### Computed minimum direct gaps for crystals that contain mercury

We calculated the minimum direct gaps of 12 crystals that contain mercury with LDA as implemented in Quantum ESPRESSO 7.5, and the table that follows reports the values obtained. As a preliminary step, the crystal structures had been relaxed with PBE, and these structures were then used unchanged. The mean atomic mass is included for comparison. It follows from the formula and is not an outcome of the calculations.

```
crystal,minimum direct gap (eV),mean atomic mass (u)
Cd4HgS5 (I-4m2),0.369,81.1
HgPb3Se4 (R-3m),0.401,142.3
Cu2HgI4 (I-42m),0.435,119.3
Hg2Pb2Te3Se (Cm),0.477,159.7
HgPb4S5 (I-4m2),0.867,119.0
Be2HgS3 (P6_3mc),0.872,52.5
Mg2HgS3 (P6_3mc),0.876,57.6
Zn4HgS5 (I-4m2),0.931,62.2
CaHgGeSe3 (P-6),1.352,91.7
HgSO4 (F-43m),1.546,49.4
Na2HgO2 (I4/mmm),1.754,55.7
Li6HgCl8 (Fm-3m),2.209,35.1
```

On the whole, the minimum direct gap is smaller where the mean atomic mass is higher, even if not every pair of crystals follows this pattern. Not all crystals follow the trend, as Hg2Pb2Te3Se and Cd4HgS5 show. The mean atomic mass is higher for Hg2Pb2Te3Se (159.7 u versus 81.1 u), but the minimum direct gap of Hg2Pb2Te3Se, 0.477 eV, is larger than that of Cd4HgS5, 0.369 eV. The same kind of deviation also occurs for CaHgGeSe3 relative to Be2HgS3, where a higher mean atomic mass (91.7 u versus 52.5 u) is accompanied by a minimum direct gap that is larger (1.352 eV versus 0.872 eV).